The table gives calculated values of the electron affinity and band gap for 12 films that contain indium. The calculations were done in SIESTA with PBE+D3. For the relaxation of the crystal structures, PBE was used, a different method from the one behind these values.

```
crystal	crystal structure	film	electron affinity (eV)	band gap (eV)
Al2Ga2InSb5(11-20)	R3m	6.7 Å	4.43	0.2
AlInAs2(11-20)	R3m	6.3 Å	4.58	0.5
GaIn2P3(100)	I-4m2	6.1 Å	4.58	0.5
Al2InN3(11-20)	P3m1	4.9 Å	4.12	0.8
InGaZnO4(11-20)	R3m	5.0 Å	4.67	1.1
AlIn4As4P(11-20)	R3m	8.6 Å	3.87	1.2
AlInCdO4(11-20)	R3m	6.7 Å	4.77	1.2
In2O3(0001)	R-3c	9.8 Å	5.07	1.4
Al2In3SbAs4(11-20)	R3m	4.3 Å	3.47	1.7
AlInO3(11-20)	R3c	10.4 Å	4.83	1.7
In2Si2O7(110)	C2/m	5.2 Å	5.27	1.8
AlIn4P5(100)	Imm2	4.1 Å	3.50	2.0
```

- In2Si2O7(110) has the largest electron affinity in the table (5.27 eV), while the smallest electron affinity belongs to Al2In3SbAs4(11-20) (3.47 eV).
- In this table, there is no clear relation between the band gap and the electron affinity.
- A mean electron affinity of 4.92 eV is found for the 5 crystals that contain oxygen, while the other crystals have a mean of 4.08 eV.